Crystals that contain arsenic and their minimum direct gaps

We calculated the minimum direct gaps of 8 crystals that contain arsenic with PBE+D3. The runs were done in CP2K. The table shows the results. The structures come from an earlier relaxation with PBEsol. Note on the mean atomic mass: it is taken from the formula. It was not calculated.

| crystal | structure | mean atomic mass (u) | minimum direct gap (eV) |
|---|---|---|---|
| Si2As2O | Cmc2_1 | 44.4 | 1.301 |
| Al2Ga2B3As7 | I-4m2 | 53.6 | 0.676 |
| AlInAsP | P3m1 | 61.9 | 0.854 |
| Al2SbAs | P3m1 | 62.7 | 0.306 |
| Al5In2As7 | I-4m2 | 63.5 | 1.109 |
| AlGaInAs3 | Imm2 | 72.7 | 0.484 |
| GaIn3As2P2 | Cm | 78.2 | 0.202 |
| CdAs | Pbca | 93.7 | 0.384 |

- The largest value of the minimum direct gap is 1.301 eV, for Si2As2O. The smallest is 0.202 eV, for GaIn3As2P2.
- The minimum direct gap and the mean atomic mass tend to move in opposite directions. A larger minimum direct gap mostly goes with a lower mean atomic mass.
- The tendency does not hold for Al5In2As7 and Al2Ga2B3As7. The minimum direct gap of Al5In2As7 is larger (1.109 eV, against 0.676 eV for Al2Ga2B3As7). Its mean atomic mass is higher (63.5 u, against 53.6 u).
- The 3 crystals that contain gallium have a mean minimum direct gap of 0.454 eV. The others have a mean of 0.791 eV.

Whether all of these crystals can be made is not settled by these calculations. Some are only on paper.